Surface energy, work function and density of states near the Fermi level of films with (110) faces

Calculations with PBE, run in Quantum ESPRESSO 7.5, supplied the surface energy, work function and density of states near the Fermi level of the 13 films with (110) faces collected in the table below.

| crystal | crystal structure | film | surface energy (J/m²) | work function (eV) | DOS within 0.2 eV of the Fermi level (states/eV per atom) |
|---|---|---|---|---|---|
| ZnCu(110) | CsCl type | 14.7 Å | 1.11 | 4.62 | 0.31 |
| In(110) | bcc | 21.5 Å | 0.30 | 3.83 | 0.45 |
| MoN(110) | I4/mmm | 8.0 Å | 1.62 | 3.83 | 0.51 |
| InAuSn(110) | I4mm | 9.3 Å | 0.29 | 4.13 | 0.51 |
| MnNi(110) | P4/mmm | 10.4 Å | 1.70 | 4.57 | 0.57 |
| Al3Rh(110) | P4/mmm | 4.0 Å | 1.43 | 4.44 | 0.60 |
| MgNi2Sn(110) | Heusler | 4.4 Å | 0.93 | 3.80 | 0.61 |
| HfPd2(110) | I4/mmm | 4.8 Å | 1.46 | 4.18 | 0.63 |
| WSiGe(110) | I4mm | 6.9 Å | 1.90 | 4.36 | 0.66 |
| Fe3Co2Pt(110) | P4/mmm | 3.9 Å | 2.17 | 4.81 | 0.88 |
| AlFe(110) | CsCl type | 4.1 Å | 1.71 | 4.40 | 0.93 |
| TaWMo(110) | Fmm2 | 5.3 Å | 3.11 | 4.12 | 1.09 |
| Pd(110) | fcc | 5.6 Å | 1.70 | 4.95 | 2.50 |

At one end of the range stands Pd(110), whose density of states near the Fermi level of 2.50 states/eV per atom is the highest here. At the other end is ZnCu(110), with 0.31 states/eV per atom. As a rule, crystals with a higher surface energy here also have a higher density of states near the Fermi level, though the pattern is not without exceptions. The comparison between MoN(110) and MgNi2Sn(110) breaks the pattern. The surface energy is 1.62 J/m² for MoN(110) and 0.93 J/m² for MgNi2Sn(110), but the density of states near the Fermi level of MoN(110), 0.51 states/eV per atom, is lower than the 0.61 states/eV per atom found for MgNi2Sn(110). AlFe(110) and Pd(110) are almost identical in surface energy, at 1.71 J/m² and 1.70 J/m², yet their density of states near the Fermi level differs clearly: 0.93 states/eV per atom against 2.50 states/eV per atom.